We calculated the net spin moments per atom of 9 crystals that contain oxygen. The calculations used LDA and were run in Quantum ESPRESSO. The crystal structures were relaxed beforehand with another method, PBEsol. The formula alone gives the mean atomic mass. No calculation was needed for it.

```
crystal      structure  net moment per atom (μB)  mean atomic mass (u)
Sr3Mn2Br2O5     I4/mmm                      0.66                 51.04
In2FeO4         spinel                      0.59                 49.93
Fe2O3             R-3c                      0.40                 31.94
Mg5CoO6           P3m1                      0.25                 23.04
Sr2NiWO6         Fm-3m                      0.20                 51.38
TiVO4           Pmn2_1                      0.17                 27.13
NiO          rock salt                      0.00                 37.35
ZnCoO2              Cm                      0.00                 39.08
HfTi2NbO8         C2/m                      0.00                 41.26
```

With almost equal mean atomic masses (51.04 u and 51.38 u), Sr3Mn2Br2O5 and Sr2NiWO6 still differ clearly in net spin moment per atom: 0.66 μB against 0.20 μB. In this table, the mean atomic mass and the net spin moment per atom show no clear relation.